Calculated values of change in volume per atom, distance to the site's neighbours and density of states near the Fermi level are reported here for 12 point defects in crystals that contain lithium. All calculations used PBEsol as implemented in VASP.

| crystal | crystal structure | defect | change in volume (%) | mean distance to neighbours (Å) | DOS within 0.4 eV of the Fermi level (states/eV per atom) |
|---|---|---|---|---|---|
| LiInO | P4/mmm | 12.5% Mg, −1.5% biaxial strain in the (001) plane | 2.3 | 2.0300 | 0.13 |
| LiTi2O4 | spinel | 6.25% B | 2.0 | 2.0595 | 0.18 |
| LiGaPdCl6 | P-31c | Si-doped, cell of 36 atoms | −0.2 | 2.2404 | 0.48 |
| Ba2LiOsO6 | Fm-3m | 16.7% S | 13.0 | 2.3032 | 0.54 |
| LiAl2Pd | Heusler | Mn-doped, cell of 32 atoms | −0.8 | 2.5442 | 0.28 |
| LiIr | WC type | Co-doped, cell of 36 atoms | −0.7 | 2.6311 | 0.62 |
| LiMgSb | half-Heusler | Si-doped, cell of 24 atoms | −2.0 | 2.6787 | 0.28 |
| NaLiPd6 | C2/m | 8.33% Pt, +2% biaxial strain in the (001) plane | 0.2 | 2.7403 | 0.98 |
| Li2Si | R-3m | 25% Ag | 0.2 | 2.8256 | 0.20 |
| LiAl | R-3m | 25% Mg, +2% biaxial strain in the (111) plane | 2.7 | 2.8294 | 0.32 |
| Li | hcp | Ag-doped, cell of 72 atoms | −1.4 | 2.9046 | 0.46 |
| LiCd | R-3m | 6.25% In | 0.8 | 3.0022 | 0.35 |

In this table, change in volume per atom and distance to the site's neighbours appear unrelated. Ba2LiOsO6 with 16.7% S has the largest change in volume per atom, at 13.0 %. Si-doped LiMgSb has the smallest, at −2.0 %.